Crystals of space group I4mm compared by density, density of states near the Fermi level and formation energy

The table below gives the calculated density, density of states near the Fermi level and formation energy of 7 crystals of space group I4mm, obtained with r2SCAN+SOC in the unnamed code.

```
crystal,density (g/cm³),DOS within 0.2 eV of the Fermi level (states/eV per atom),formation energy (eV/atom)
LaGa3Pt,9.01,0.4,-0.9111
SrGa3Pt,8.00,0.4,-0.7291
BaGa3Pt,8.25,0.5,-0.6954
BaCuSn3,6.88,0.2,-0.4229
MgGa3Pt,8.07,0.3,-0.4228
BaGa3Cu,6.40,0.4,-0.3906
BaAl3Cu,4.26,0.4,-0.2417
```

On the whole, the density is lower where the formation energy is higher. One exception is BaGa3Pt, whose formation energy of −0.6954 eV/atom is higher than the −0.7291 eV/atom of SrGa3Pt, whilst its density, 8.25 g/cm³, is higher than 8.00 g/cm³.

The formation energy ranges from −0.9111 eV/atom for LaGa3Pt to −0.2417 eV/atom for BaAl3Cu. The mean formation energy is −0.3517 eV/atom for the 3 crystals that contain copper and −0.6896 eV/atom for the others.